# Table of band gap, density and formation energy for crystals that contain selenium

Here we collect calculated band gap, density and formation energy for 17 crystals that contain selenium. The calculations used r2SCAN and were run in the unnamed code. The mean atomic mass is included for reference. It is fixed by the formula, not computed.

| crystal | structure | band gap (eV) | density (g/cm³) | mean atomic mass (u) | formation energy (eV/atom) |
|---|---|---|---|---|---|
| Mg5CdSe6 | Cm | 2.824 | 3.670 | 59.0 | −1.35 |
| Mg3Te2Se | P3m1 | 2.522 | 3.615 | 67.8 | −1.17 |
| Cu4SeC4S3N4 | R3m | 2.305 | 3.151 | 33.3 | 0.13 |
| MgCd3Se2S2 | P3m1 | 1.405 | 4.589 | 72.9 | −0.99 |
| AlAuSeS | I2_12_12_1 | 1.292 | 6.199 | 83.7 | −0.65 |
| W3SeO12 | Pmm2 | 1.260 | 6.347 | 51.4 | −1.72 |
| Zn3CdTe2Se2 | Cmm2 | 1.232 | 5.527 | 90.2 | −0.66 |
| Cd5HgSeS5 | P31m | 1.183 | 5.322 | 83.5 | −0.72 |
| Zn2TeSe | P3m1 | 1.005 | 5.460 | 84.3 | −0.67 |
| Zn4TeSe2S | P3m1 | 0.888 | 5.149 | 72.4 | −0.77 |
| Pb5Te2Se2S | R3m | 0.821 | 7.957 | 148.1 | −0.60 |
| SnPb3Te2Se2 | R3m | 0.648 | 7.582 | 144.2 | −0.52 |
| TlCu2BSe4 | I-4 | 0.224 | 6.479 | 82.3 | −0.21 |
| SnPb2Se3 | Immm | 0.194 | 7.408 | 128.3 | −0.59 |
| Zn4Hg2Te3Se3 | P3m1 | 0.000 | 6.389 | 106.9 | −0.50 |
| LiIn2BiSe2 | I-4m2 | 0.000 | 5.556 | 100.6 | −0.66 |
| IrSe2 | rutile | 0.000 | 9.342 | 116.7 | −0.11 |

The density and the band gap tend to move in opposite directions here: a higher density usually comes with a smaller band gap. AlAuSeS and Zn4TeSe2S go against this trend. AlAuSeS has the higher density of the two (6.199 g/cm³ against 5.149 g/cm³), yet its band gap (1.292 eV) is larger than that of Zn4TeSe2S (0.888 eV). Another exception is found for Pb5Te2Se2S and LiIn2BiSe2. With 7.957 g/cm³, Pb5Te2Se2S has a higher density than LiIn2BiSe2 with 5.556 g/cm³, while the band gap of Pb5Te2Se2S (0.821 eV) is larger than that of LiIn2BiSe2 (0.000 eV).